Overview of the calculated minimum direct gaps of crystals that contain lead

Calculations with PBE, carried out in GPAW, provided the minimum direct gaps of the 10 crystals that contain lead given in the table. The mean atomic mass is given for reference and is derived from the chemical formula alone.

```
crystal             minimum direct gap (eV)  mean atomic mass (u)
BaHf2PbO6 (P4/mmm)                     3.48                    80
SrZr2PbO6 (I-42m)                      3.39                    57
Pb2SbPO6 (Fm-3m)                       2.14                    66
TiPb3F10 (Pmmm)                        2.01                    61
GePbO2 (Cmc2_1)                        1.86                    78
PbTiO3 (P4/mbm)                        1.64                    61
Ag2GePbSe4 (I-4)                       1.01                   101
SnPbP2 (R3m)                           0.80                    97
TiPbSe3 (Amm2)                         0.66                    98
Pb2SeS (P2_1/m)                        0.41                   131
```

With 3.48 eV, BaHf2PbO6 has the largest minimum direct gap of all crystals in the table, whereas the minimum direct gap of Pb2SeS is smallest, at 0.41 eV. In general, a larger minimum direct gap is accompanied by a lower mean atomic mass. One deviation from the trend is found when BaHf2PbO6 is compared with PbTiO3: with a larger minimum direct gap (3.48 eV against 1.64 eV), BaHf2PbO6 nevertheless has a mean atomic mass that is higher (80 u against 61 u). Averaged over the 5 crystals that contain oxygen, the minimum direct gap is 2.50 eV. For the other crystals, the average is 0.98 eV.